# Crystals that contain silver: effective electron mass, birefringence, density and effective hole mass

Here are 8 crystals that contain silver. Their effective electron mass, birefringence, density and effective hole mass were calculated with r2SCAN+D4 in the unnamed plane-wave code.

```
crystal     structure  electron mass (mₑ)  birefringence, extraordinary less ordinary index  density (g/cm³)  hole mass (mₑ)
AlAgSiS4          I-4               0.436                                             -0.01            3.180             1.4
Mg2GaAgS4       I-42m               0.244                                             -0.06            3.367             2.0
Mg2InAgS4       I-42m               0.241                                             -0.03            3.553             0.6
MgZnGaAgS4        I-4               0.221                                             -0.03            3.903             0.7
Zn2AlAgS4       I-42m               0.219                                             -0.03            4.059             0.7
CuAg3Br4        P-43m               0.210                                              0.00            5.275             0.8
Cu3AgBr4        P-43m               0.191                                              0.00            5.342             0.7
Zn2GaAgS4       I-42m               0.190                                             -0.02            4.474             0.6
```

Cu3AgBr4 tops the table in density with 5.342 g/cm³, while AlAgSiS4 sits at the bottom with 3.180 g/cm³. Where the effective electron mass is larger, the density is mostly lower. An exception: CuAg3Br4 has a larger effective electron mass than Zn2GaAgS4 (0.210 mₑ, 0.190 mₑ), and still its density is higher (5.275 g/cm³, 4.474 g/cm³). Split the table: the 3 crystals that contain magnesium average 3.608 g/cm³ in density, the others 4.466 g/cm³.